## Crystals of space group Pmmm: calculated maximum atomic spin moment and degree of spin polarisation near the Fermi level

Using r2SCAN+rVV10 within VASP 6.6.1, we calculated the maximum atomic spin moment and degree of spin polarisation near the Fermi level of 10 crystals of space group Pmmm. The results are collected in the table. Prior to these calculations, all structures had been relaxed using PBEsol.

```
crystal	max. spin moment of an atom (μB)	degree of spin polarisation (%)
CoNiRu2	1.45	8.7
Mn2AlCu	3.26	53.1
Fe2PdPt	3.19	53.1
FeNi2Pt	3.14	58.1
AlCo2Pt	1.60	61.1
Fe2CoNi	2.79	66.3
AlCo2Ni	1.58	56.0
Fe2CoPt	3.03	67.3
SrCaCo2O5	2.42	82.9
Co3Ni2IrRu2	1.93	12.2
```

Among the crystals considered, SrCaCo2O5 has the highest degree of spin polarisation near the Fermi level (82.9 %), while CoNiRu2 has the lowest (8.7 %). The present results reveal no clear association between degree of spin polarisation near the Fermi level and maximum atomic spin moment. For the 5 entries that contain nickel, the mean degree of spin polarisation near the Fermi level amounts to 40.3 %, as against 63.5 % for the rest.